Data on minimum optical phonon frequency, density, Young's modulus and bulk modulus for crystals of three elements

For 11 crystals of three elements, the minimum optical phonon frequency, density, Young's modulus and bulk modulus were calculated with PET-OMat-S using UPET 0.3.1 and are given below.

| crystal | structure | min. optical phonon at Γ (cm⁻¹) | density (g/cm³) | Young's modulus (GPa) | bulk modulus (GPa) |
|---|---|---|---|---|---|
| YSc7N8 | C2/m | 136 | 4.5 | 341.6 | 186 |
| Ti2RuSi2 | P4/mbm | 88 | 5.7 | 237.6 | 168 |
| V4Pd5Pt3 | C2 | 87 | 12.6 | 222.1 | 199 |
| NiRu3Si4 | R3 | 118 | 7.7 | 221.7 | 206 |
| SiSnC | Cm | 87 | 5.2 | 140.4 | 102 |
| Co2PtSi6 | Immm | 97 | 6.4 | 128.5 | 167 |
| NiAg2Ru | P4/mmm | 85 | 10.4 | 108.7 | 132 |
| Co2PtGe6 | Immm | 76 | 8.5 | 77.8 | 118 |
| ZnFe2Se4 | spinel | −30 | 6.1 | 75.3 | 66 |
| BaAl2In2 | Imm2 | 38 | 5.1 | 43.3 | 42 |
| Ag2PdSn | P3m1 | 48 | 9.5 | 42.5 | 77 |

The highest bulk modulus belongs to NiRu3Si4 (206 GPa), the lowest to BaAl2In2 (42 GPa). A higher bulk modulus mostly goes with a higher minimum optical phonon frequency. Compared with Co2PtSi6, V4Pd5Pt3 has a higher bulk modulus, 199 GPa against 167 GPa, and nevertheless a lower minimum optical phonon frequency, 87 cm⁻¹ against 97 cm⁻¹. The 3 crystals that contain ruthenium have a mean bulk modulus of 169 GPa, the others one of 120 GPa.

The table reports imaginary phonon frequencies as negative numbers. A structure with such a frequency is not stable in the form considered.